PBEsol calculations with VASP were performed for 12 crystals that contain tellurium, and the resulting Poisson's ratio, volume per atom and longitudinal speed of sound are given in the table.

```
crystal     structure  Poisson's ratio  volume per atom (Å³)  longitudinal speed of sound (km/s)
HgCdTe2        P6_3mc            0.353                34.445                                2.95
TlAgHg2Te4      I-42m            0.354                34.348                                2.83
MgZn2CdTe4         Cm            0.328                30.832                                3.57
Hg4TeSe3        P-43m            0.371                30.379                                2.89
ZnCd3Te3S        Amm2            0.352                30.110                                3.39
KLiHgTe2        I-4m2            0.334                30.011                                2.43
GaInCu2Te4        I-4            0.308                28.198                                3.73
MgZnTeSe         Pmm2            0.336                27.301                                4.00
NaAsTeSe          R3m            0.260                25.241                                3.71
Zn2TeSe        Pmc2_1            0.305                25.090                                4.03
ScAuTeS          Pmm2            0.237                22.165                                3.30
FeTe2            Pnnm            0.204                20.371                                5.10
```

The upper end of the volume per atom range is occupied by HgCdTe2 (34.445 Å³) and the lower end by FeTe2 (20.371 Å³). As a general tendency, crystals whose volume per atom is larger also have a higher Poisson's ratio. One counterexample is found in HgCdTe2, whose volume per atom is larger than that of Hg4TeSe3 (34.445 Å³ against 30.379 Å³) while its Poisson's ratio is lower (0.353 against 0.371). The mean volume per atom is 32.296 Å³ for the 4 members that contain mercury and 26.163 Å³ for the remainder of the set.